**Formation energy, minimum optical phonon frequency and volume per atom of crystals that contain lutetium**

We calculate the formation energy, minimum optical phonon frequency and volume per atom of 18 crystals that contain lutetium with SevenNet-l3i5, running SevenNet, and collect the results in this table. The mean atomic mass does not come from the calculations. It follows directly from the formula.

<table>
<tr><th>crystal</th><th>structure</th><th>formation energy (eV/atom)</th><th>min. optical phonon at Γ (cm⁻¹)</th><th>volume per atom (Å³)</th><th>mean atomic mass (u)</th></tr>
<tr><td>LuMgScGe2</td><td>Cmmm</td><td>−0.7015</td><td>67.7</td><td>20.46</td><td>77.90</td></tr>
<tr><td>Lu2Sn2O7</td><td>C2/m</td><td>−2.4904</td><td>−58.2</td><td>15.79</td><td>63.58</td></tr>
<tr><td>LuTa2AlO8</td><td>P2</td><td>−3.0613</td><td>94.3</td><td>11.55</td><td>57.65</td></tr>
<tr><td>LuY5Ta2O14</td><td>C2/m</td><td>−3.3710</td><td>−101.7</td><td>13.36</td><td>54.79</td></tr>
<tr><td>LaLu2YO6</td><td>P4/mmm</td><td>−3.0593</td><td>−219.3</td><td>14.94</td><td>67.38</td></tr>
<tr><td>Ce2LuScO6</td><td>P3m1</td><td>−3.3529</td><td>54.5</td><td>14.00</td><td>59.62</td></tr>
<tr><td>Lu3InN</td><td>Pm-3m</td><td>−1.0427</td><td>80.0</td><td>20.58</td><td>130.75</td></tr>
<tr><td>Cs2LiLuCl6</td><td>R-3m</td><td>−2.1750</td><td>26.6</td><td>30.10</td><td>66.04</td></tr>
<tr><td>LuYMgGe2</td><td>Cmmm</td><td>−0.7571</td><td>61.5</td><td>21.95</td><td>86.69</td></tr>
<tr><td>Lu2AlGaO6</td><td>R3</td><td>−2.9728</td><td>118.1</td><td>11.39</td><td>54.26</td></tr>
<tr><td>Lu2MgTiO6</td><td>P4/mmm</td><td>−2.8754</td><td>−209.2</td><td>11.31</td><td>51.81</td></tr>
<tr><td>LuYBi2O6</td><td>P3m1</td><td>−2.3177</td><td>41.7</td><td>14.56</td><td>77.78</td></tr>
<tr><td>LuGaO3</td><td>C2/m</td><td>−2.6551</td><td>−57.2</td><td>12.33</td><td>58.54</td></tr>
<tr><td>LaLuAl2O6</td><td>Fm-3m</td><td>−3.2066</td><td>−264.8</td><td>10.53</td><td>46.38</td></tr>
<tr><td>LuYSc2O6</td><td>P3m1</td><td>−3.4728</td><td>69.8</td><td>12.33</td><td>44.98</td></tr>
<tr><td>LuYSi2O7</td><td>C2/c</td><td>−3.2471</td><td>60.6</td><td>13.06</td><td>39.28</td></tr>
<tr><td>LuScTa2O8</td><td>P2</td><td>−3.2367</td><td>97.8</td><td>12.34</td><td>59.15</td></tr>
<tr><td>LuYTa2O8</td><td>C2</td><td>−3.2643</td><td>96.2</td><td>12.32</td><td>62.81</td></tr>
</table>

LaLuAl2O6 shows the lowest minimum optical phonon frequency (−264.8 cm⁻¹), while Lu2AlGaO6 shows the highest (118.1 cm⁻¹). The mean atomic mass varies without any clear dependence on the minimum optical phonon frequency. A negative value in the phonon table marks an imaginary frequency, and an imaginary frequency shows that the structure is not stable in this form.